The following values of volume per atom and static permittivity were obtained from PBEsol calculations in Quantum ESPRESSO 7.5 for 7 crystals that contain zinc.

| crystal | structure | volume per atom (Å³) | static relative permittivity |
|---|---|---|---|
| MgZnTe2 | P-4m2 | 30.54 | 9.6 |
| Mg2Zn2Se3S | P3m1 | 23.29 | 8.5 |
| Zn3SeS2 | P3m1 | 20.19 | 9.5 |
| ZnCN2 | I-42d | 12.97 | 6.9 |
| ZnIn2O4 | spinel | 12.64 | 11.3 |
| LiZnAlF6 | P312 | 10.06 | 6.9 |
| ZnCO3 | R-3c | 9.33 | 10.2 |

There is no clear tendency linking the static permittivity to the volume per atom here.